Results for films that contain arsenic: mean nearest-neighbour distance and surface energy

We calculated the mean nearest-neighbour distance and surface energy of 15 films that contain arsenic with MACE-MPA-0, using MACE. The results are collected in the table.

```
crystal           crystal structure   film  mean nearest-neighbour distance (Å)  surface energy (J/m²)
Ga5Sb4As(100)                  Imm2  6.5 Å                               2.5696                  0.430
Al3InAs4(100)                I4/mmm  5.4 Å                               2.6126                  0.183
Ga3SbAsP(11-20)                P3m1  6.1 Å                               2.4352                  0.496
GaAs(11-20)                wurtzite  4.0 Å                               2.4489                  0.512
MoAs2(100)                     C2/m  7.9 Å                               2.5821                  1.371
Al2GaIn2As5(010)                 Cm  6.2 Å                               2.4942                  0.536
NbAs(110)                    I4_1md  7.3 Å                               2.5534                  1.703
MnWAs(100)                   P4/nmm  5.7 Å                               2.4678                  1.472
CoAgAs4(11-20)                 R-3m  8.4 Å                               2.4553                  0.357
In3SbAsP(010)                  Imm2  8.7 Å                               2.6419                  0.433
BaCuRuAs2(100)                I-4m2  6.2 Å                               2.5494                  0.727
LiCoAs(100)                  P4/nmm  7.5 Å                               2.4106                  1.063
SrPdAs(11-20)              P6_3/mmc  6.4 Å                               2.6976                  0.889
PtAs2(10-11)                  P-3m1  7.8 Å                               2.4936                  0.383
LiInAsCl(11-20)                 R3m  8.4 Å                               2.4754                  0.389
```

The mean nearest-neighbour distance did not follow the surface energy in any clear way here.